**Crystals of space group P4mm: refractive index, mean nearest-neighbour distance, minimum optical phonon frequency and birefringence**

Here we collect calculated values of the refractive index, mean nearest-neighbour distance, minimum optical phonon frequency and birefringence for 6 crystals of space group P4mm. Every value comes from PBE calculations run in Quantum ESPRESSO.

```
crystal	long-wavelength refractive index	mean nearest-neighbour distance (Å)	min. optical phonon at Γ (cm⁻¹)	birefringence, extraordinary less ordinary index
TiGeO3	2.4	1.9164	-95.57	-0.0272
CsRbClF	1.5	2.9432	28.56	-0.0051
RbNaHI	1.7	2.6859	33.64	-0.0516
CaTi2PbO6	2.3	1.9746	45.24	-0.1566
KNaLi2Se2	2.1	2.8095	75.86	-0.0314
CaTiO3	2.2	1.9560	138.76	-0.1559
```

There is a tendency, rather than a strict rule, for a higher birefringence to accompany a lower minimum optical phonon frequency. The trend does not hold for CsRbClF and TiGeO3. Although the birefringence of CsRbClF is higher (-0.0051 against -0.0272), its minimum optical phonon frequency of 28.56 cm⁻¹ is higher than the -95.57 cm⁻¹ of TiGeO3. Of the crystals in the table, 3 contain oxygen. Their birefringence averages -0.1132, against -0.0294 for the others. For the birefringence, the extremes are CsRbClF (-0.0051) and CaTi2PbO6 (-0.1566), the former being the highest and the latter the lowest. Imaginary frequencies are written as negative numbers in this table. Such a frequency indicates that the structure, as set up here, is not stable.